### Computed values of longitudinal speed of sound, volume per atom and elastic constant C33 for crystals of space group R32

The table lists the longitudinal speed of sound, volume per atom and elastic constant C33 of 12 crystals of space group R32, as calculated with MACE-MPA-0 in MACE 0.3.16.

```
crystal    longitudinal speed of sound (km/s)  volume per atom (Å³)  C33 (GPa)
AlInSe3                                 4.027                23.649         97
LiAgBi2O6                               4.235                13.601        103
AlGaSe3                                 4.354                21.548        115
Sc2PbB2O7                               5.203                17.187        148
CrBiO3                                  5.109                13.433        155
HfCdO3                                  4.608                13.530        184
CdSnO3                                  5.388                13.371        186
LiAgSb2O6                               5.625                11.834        225
ScInO3                                  6.789                12.647        226
TiFeO3                                  6.669                11.014        238
AlInO3                                  7.199                10.846        277
ScCrO3                                  8.463                11.143        281
```

On the whole, a higher elastic constant C33 goes together with a smaller volume per atom in this table. An exception is found in AlGaSe3 and LiAgBi2O6: although the elastic constant C33 of AlGaSe3 is higher (115 GPa against 103 GPa), its volume per atom is larger than that of LiAgBi2O6 (21.548 Å³ against 13.601 Å³). The volume per atom is largest for AlInSe3, at 23.649 Å³, and smallest for AlInO3, at 10.846 Å³.